Table of elastic constant C12, mean nearest-neighbour distance and minimum optical phonon frequency, crystals that contain strontium

This memo covers 15 crystals that contain strontium. For each, elastic constant C12, mean nearest-neighbour distance and minimum optical phonon frequency were calculated with r2SCAN, using the unnamed plane-wave code.

```json
[
  {"crystal": "SrGe4 (I4/mmm)", "C12 (GPa)": 35.71, "mean nearest-neighbour distance (Å)": 2.789, "min. optical phonon at Γ (cm⁻¹)": 73},
  {"crystal": "SrCaSn2O6 (P4/mmm)", "C12 (GPa)": 90.68, "mean nearest-neighbour distance (Å)": 2.181, "min. optical phonon at Γ (cm⁻¹)": -115},
  {"crystal": "SrTiO3 (cubic perovskite)", "C12 (GPa)": 107.73, "mean nearest-neighbour distance (Å)": 2.115, "min. optical phonon at Γ (cm⁻¹)": -84},
  {"crystal": "SrSn2PbO6 (P4/mmm)", "C12 (GPa)": 96.56, "mean nearest-neighbour distance (Å)": 2.199, "min. optical phonon at Γ (cm⁻¹)": -83},
  {"crystal": "Sr2SnBiP2 (P4mm)", "C12 (GPa)": 43.12, "mean nearest-neighbour distance (Å)": 2.690, "min. optical phonon at Γ (cm⁻¹)": 28},
  {"crystal": "Sr2HfPbO6 (Fm-3m)", "C12 (GPa)": 83.01, "mean nearest-neighbour distance (Å)": 2.235, "min. optical phonon at Γ (cm⁻¹)": -185},
  {"crystal": "SrVNiAs2 (I-4m2)", "C12 (GPa)": 39.04, "mean nearest-neighbour distance (Å)": 2.593, "min. optical phonon at Γ (cm⁻¹)": 92},
  {"crystal": "Ba2SrRuO6 (R-3)", "C12 (GPa)": 133.29, "mean nearest-neighbour distance (Å)": 2.129, "min. optical phonon at Γ (cm⁻¹)": 40},
  {"crystal": "SrAl2 (cubic Laves)", "C12 (GPa)": 25.24, "mean nearest-neighbour distance (Å)": 3.090, "min. optical phonon at Γ (cm⁻¹)": 134},
  {"crystal": "SrTiNiAs2 (I-4m2)", "C12 (GPa)": 47.98, "mean nearest-neighbour distance (Å)": 2.632, "min. optical phonon at Γ (cm⁻¹)": 86},
  {"crystal": "SrNbO3 (cubic perovskite)", "C12 (GPa)": 97.67, "mean nearest-neighbour distance (Å)": 2.186, "min. optical phonon at Γ (cm⁻¹)": 99},
  {"crystal": "SrCdSi (P-6m2)", "C12 (GPa)": 36.63, "mean nearest-neighbour distance (Å)": 2.886, "min. optical phonon at Γ (cm⁻¹)": 99},
  {"crystal": "SrCdSnH2 (P3m1)", "C12 (GPa)": 35.67, "mean nearest-neighbour distance (Å)": 2.039, "min. optical phonon at Γ (cm⁻¹)": 79},
  {"crystal": "SrSi2 (R-3m)", "C12 (GPa)": 35.07, "mean nearest-neighbour distance (Å)": 2.718, "min. optical phonon at Γ (cm⁻¹)": 129},
  {"crystal": "SrMnSeO6 (P312)", "C12 (GPa)": 108.79, "mean nearest-neighbour distance (Å)": 1.891, "min. optical phonon at Γ (cm⁻¹)": 129}
]
```

The elastic constant C12 of Ba2SrRuO6 is the highest in the set (133.29 GPa). The elastic constant C12 of SrAl2 is the lowest (25.24 GPa). Sorting by elastic constant C12 roughly reverses the order by mean nearest-neighbour distance. A higher elastic constant C12 mostly means a smaller mean nearest-neighbour distance. An exception: Sr2HfPbO6 has a higher elastic constant C12 than SrCdSnH2 (83.01 GPa, 35.67 GPa), but a larger mean nearest-neighbour distance (2.235 Å, 2.039 Å). Where the table shows a negative frequency, the mode is imaginary. The structure is then not stable as it stands. These calculations do not show whether all of these crystals can be made. Some exist only on paper.